We calculate the volume per atom, formation energy and density of 10 crystals of four elements with PBEsol, running VASP, and collect the results in this table. We derive the mean atomic mass from the chemical formula, not from the calculations.

| crystal | volume per atom (Å³) | formation energy (eV/atom) | density (g/cm³) | mean atomic mass (u) |
|---|---|---|---|---|
| NiCuAgSn (Pm) | 14.814 | 0.00 | 9.77 | 87.2 |
| SnBiSbTe4 (C2/m) | 31.208 | -0.08 | 7.30 | 137.1 |
| AlAuTeSe (R3m) | 27.145 | -0.25 | 6.58 | 107.6 |
| Mg2Hg3Te4Se (Imm2) | 32.936 | -0.41 | 6.25 | 124.0 |
| CdCu2GeO4 (I4mm) | 11.945 | -0.76 | 6.54 | 47.0 |
| KLiTa2S6 (Cmmm) | 20.578 | -0.95 | 4.84 | 60.0 |
| CuAuRe2O8 (I-4) | 12.877 | -1.03 | 8.18 | 63.4 |
| Mg3ZnSe2S2 (Cmm2) | 23.369 | -1.15 | 3.20 | 45.0 |
| CaMgMn3O8 (Cm) | 10.691 | -2.20 | 4.27 | 27.5 |
| BaSi2PbO6 (Amm2) | 13.843 | -2.45 | 5.96 | 49.7 |

- Mg3ZnSe2S2 shows the lowest density (3.20 g/cm³), while NiCuAgSn shows the highest (9.77 g/cm³).
- Crystals with a higher formation energy mostly have a higher density as well.
- Mg2Hg3Te4Se and CuAuRe2O8 run against this tendency: Mg2Hg3Te4Se has the higher formation energy (-0.41 eV/atom against -1.03 eV/atom), yet its density is lower (6.25 g/cm³ against 8.18 g/cm³).
- The mean density is 8.16 g/cm³ among the 3 crystals that contain copper and 5.49 g/cm³ among the others.